**Computed elastic constant C13 and Young's modulus for crystals of space group P-3m1**

The table below lists the elastic constant C13 and Young's modulus of 11 crystals of space group P-3m1, as calculated with SevenNet-l3i5 in SevenNet. The column of mean atomic mass followed from the formula alone and was not part of the calculated results.

| crystal | C13 (GPa) | mean atomic mass (u) | Young's modulus (GPa) |
|---|---|---|---|
| Rb2ZnPtCl6 | 8 | 64.4 | 12.5 |
| La2ScIn9 | 37 | 113.0 | 36.3 |
| La2O3 | 76 | 65.2 | 87.2 |
| Ba3ZrSn2O9 | 88 | 59.0 | 221.5 |
| ScInCu2O4 | 100 | 43.9 | 103.1 |
| Mn2CoO3 | 102 | 36.1 | 146.4 |
| ZrAl2PbO6 | 125 | 44.8 | 132.2 |
| TiAl2PbO6 | 134 | 40.5 | 136.8 |
| Al3Ni2Ru | 136 | 49.9 | 134.5 |
| LaYAl2O6 | 140 | 37.8 | 144.5 |
| LuScAl2O6 | 143 | 37.0 | 237.6 |

A lower elastic constant C13 was usually found in the crystals whose mean atomic mass was higher. Compared with Mn2CoO3, Al3Ni2Ru had a higher mean atomic mass, 49.9 u against 36.1 u, and yet a higher elastic constant C13, 136 GPa against 102 GPa, contrary to the tendency. Averaged over the 5 crystals that contain aluminium, the elastic constant C13 was 136 GPa, and over the remaining ones 68 GPa. The elastic constant C13 of Rb2ZnPtCl6 was 8 GPa and that of La2O3 was 76 GPa, a clear difference, while their mean atomic mass was nearly equal at 64.4 u and 65.2 u.